Calculated mean nearest-neighbour distance and surface energy of films that contain sulfur

Calculated with Stillinger-Weber in LAMMPS, the mean nearest-neighbour distance and surface energy of 12 films that contain sulfur are summarized in the following table.

| crystal | crystal structure | film | mean nearest-neighbour distance (Å) | surface energy (J/m²) |
|---|---|---|---|---|
| Zn5SeS4(100) | Imm2 | 7.7 Å | 2.36 | 1.125 |
| Zn2CdS3(110) | Cmc2_1 | 11.7 Å | 2.38 | 1.063 |
| ZnCd2S3(100) | C2 | 18.0 Å | 2.42 | 1.003 |
| ZnCdSeS(11-20) | R3m | 8.1 Å | 2.43 | 0.927 |
| Zn5TeSe2S2(11-20) | R3m | 8.1 Å | 2.41 | 0.896 |
| Cd6TeS5(100) | C2 | 18.9 Å | 2.55 | 0.872 |
| ZnHgS2(11-20) | R3m | 7.9 Å | 2.39 | 0.869 |
| Cd4HgS5(11-20) | R3m | 8.3 Å | 2.53 | 0.867 |
| Cd2HgS3(11-20) | P3m1 | 8.3 Å | 2.53 | 0.833 |
| Cd2HgSeS2(010) | Cm | 8.3 Å | 2.54 | 0.783 |
| ZnCd2Hg3Te3S3(010) | Cm | 6.5 Å | 2.53 | 0.595 |
| CdHg2Se2S(100) | Cmc2_1 | 19.2 Å | 2.57 | 0.547 |

A higher surface energy mostly goes together with a smaller mean nearest-neighbour distance. Exceptions do occur. ZnCdSeS(11-20) has a higher surface energy than ZnHgS2(11-20) (0.927 J/m² against 0.869 J/m²), yet its mean nearest-neighbour distance is larger (2.43 Å against 2.39 Å). The surface energy ranges from 0.547 J/m² for CdHg2Se2S(100) to 1.125 J/m² for Zn5SeS4(100). A mean surface energy of 0.749 J/m² is found for the 6 crystals that contain mercury, and one of 0.981 J/m² for all others.